### How crystals of two elements compare in Poisson's ratio, transverse speed of sound and longitudinal speed of sound

This table gathers 9 crystals of two elements and gives the Poisson's ratio, transverse speed of sound and longitudinal speed of sound of each, as revTPSS predicts them in VASP 6.6.1.

| crystal | structure | Poisson's ratio | transverse speed of sound (km/s) | longitudinal speed of sound (km/s) |
|---|---|---|---|---|
| CuI | zinc blende | 0.356 | 1.5 | 3.3 |
| Sn3As4 | P-43m | 0.266 | 2.0 | 3.5 |
| ScBi | rock salt | 0.276 | 2.0 | 3.7 |
| Ge3As4 | P-43m | 0.261 | 2.4 | 4.2 |
| HfN | rock salt | 0.258 | 3.4 | 6.0 |
| Si3Sn | P-4m2 | 0.247 | 3.6 | 6.2 |
| AlNi | CsCl type | 0.300 | 3.6 | 6.8 |
| BeNi | CsCl type | 0.274 | 4.0 | 7.2 |
| Si3Ge | P-4m2 | 0.224 | 4.3 | 7.3 |

Where the transverse speed of sound is higher, the longitudinal speed of sound tends to be higher too. The transverse speed of sound ranges from 1.5 km/s for CuI up to 4.3 km/s for Si3Ge.